For 9 crystals that contain nickel, the volume per atom and density were calculated with PBE+D3(BJ) using the unnamed plane-wave code and are given below. The mean atomic mass follows from the composition and is therefore not a calculated result.

```
crystal,structure,mean atomic mass (u),volume per atom (Å³),density (g/cm³)
TiNi,CsCl type,53.28,13.09,6.8
AlNi,CsCl type,42.84,11.67,6.1
Ni2Si,Pnma,48.49,10.63,7.6
NiO2,C2/m,30.23,10.24,4.9
NiPdIrWMo,P3m1,127.42,14.22,14.9
NiSi2,fluorite,38.29,12.99,4.9
AlNi3,Cu3Au type,50.77,10.94,7.7
Ni3Si,Cu3Au type,51.04,10.41,8.1
NiSi,Pnma,43.39,11.80,6.1
```

A general tendency is observed for the density and the mean atomic mass to rise together. An exception is formed by AlNi3 and TiNi: AlNi3 has the higher density (7.7 g/cm³ against 6.8 g/cm³), yet its mean atomic mass is lower (50.77 u against 53.28 u). TiNi has the heavier atoms, yet it is less dense than AlNi3. The reason is the volume per atom, which is 13.09 Å³ for TiNi and 10.94 Å³ for AlNi3.